**Table of density, volume per atom and formation energy: crystals of space group P-6m2 that contain antimony**

I used VASP with r2SCAN to calculate the density, volume per atom and formation energy of the 15 crystals of space group P-6m2 that contain antimony in this table. The mean atomic mass in the table is not a calculated result. It follows from the formula.

| crystal | density (g/cm³) | mean atomic mass (u) | volume per atom (Å³) | formation energy (eV/atom) |
|---|---|---|---|---|
| In2Bi3Sb | 8.9 | 163.06 | 30.51 | 0.114 |
| Ba2Ag2BiSb | 7.0 | 136.86 | 32.65 | -0.856 |
| In2BiSb3 | 7.7 | 133.98 | 28.79 | 0.141 |
| InAgSb2 | 7.3 | 116.55 | 26.48 | 0.072 |
| CaHgGeSb2 | 6.0 | 111.36 | 30.75 | -0.214 |
| Cd4Sb2Se | 5.4 | 110.30 | 34.00 | -0.163 |
| Sn2SbBr | 5.7 | 109.77 | 32.08 | -0.243 |
| BaZnGeSb2 | 5.1 | 103.77 | 34.05 | -0.367 |
| TaSbS2 | 7.3 | 91.71 | 20.88 | -0.837 |
| CaZnGeSb2 | 4.8 | 84.32 | 29.03 | -0.305 |
| Ga2SbAs | 6.5 | 84.03 | 21.60 | 0.034 |
| Ti6GaSb | 5.9 | 59.84 | 16.97 | -0.368 |
| Mg14CdSb | 2.7 | 35.90 | 22.20 | -0.046 |
| Mg14ZnSb | 2.5 | 32.96 | 21.79 | -0.027 |
| Mg14AlSb | 2.3 | 30.56 | 21.99 | -0.019 |

The density ranges from 2.3 g/cm³ for Mg14AlSb to 8.9 g/cm³ for In2Bi3Sb. As a rule in this table, a higher density goes together with a higher mean atomic mass. One pair that does not fit is Ga2SbAs (density 6.5 g/cm³, mean atomic mass 84.03 u) and Cd4Sb2Se (density 5.4 g/cm³, mean atomic mass 110.30 u). The density of Ga2SbAs is higher, and still its mean atomic mass is lower. The larger volume per atom of Cd4Sb2Se, 34.00 Å³ against 21.60 Å³ for Ga2SbAs, makes it the less dense crystal, even with its heavier atoms. Density is mean atomic mass over volume per atom, so nothing else is needed to explain this. TaSbS2 and CaHgGeSb2 also go against the trend: TaSbS2 has the higher density (7.3 g/cm³ against 6.0 g/cm³), yet its mean atomic mass is lower, 91.71 u against 111.36 u for CaHgGeSb2. Why CaHgGeSb2 is less dense than TaSbS2 despite its heavier atoms: each atom takes up more room (30.75 Å³ against 20.88 Å³). As density is mean atomic mass over volume per atom, this is the whole explanation. The 3 crystals that contain magnesium have a mean density of 2.5 g/cm³, the others one of 6.5 g/cm³.